The densities of states near the Fermi level in this table belong to 9 crystals that contain niobium and result from calculations with LDA in SIESTA. All calculations use geometries relaxed beforehand with PBE+D3(BJ). The formula alone fixes the mean atomic mass, so this column does not come from the calculations.

| crystal | structure | mean atomic mass (u) | DOS within 0.2 eV of the Fermi level (states/eV per atom) |
|---|---|---|---|
| NbTe2 | P6_3/mmc | 116.04 | 0.82 |
| NbInP2I2 | P2/m | 87.25 | 0.56 |
| NbWSe2S2 | Cm | 83.13 | 0.50 |
| Nb2Se3S | P3m1 | 75.80 | 0.93 |
| NbMoSe2S2 | P-6m2 | 68.49 | 0.48 |
| NbWS4 | P-6m2 | 67.50 | 0.42 |
| NbSnSeS3 | P3m1 | 64.46 | 0.37 |
| NbSbP2Cl2 | P-6m2 | 57.92 | 0.51 |
| NbWO4 | P-6m2 | 56.79 | 0.42 |

Nb2Se3S has the highest density of states near the Fermi level in the table, 0.93 states/eV per atom, and NbSnSeS3 has the lowest, 0.37 states/eV per atom. Sort the table by mean atomic mass, and the density of states near the Fermi level mostly increases along with it. NbInP2I2 does not fit this tendency: its mean atomic mass is higher than that of Nb2Se3S (87.25 u against 75.80 u), yet its density of states near the Fermi level is lower, 0.56 states/eV per atom against 0.93 states/eV per atom.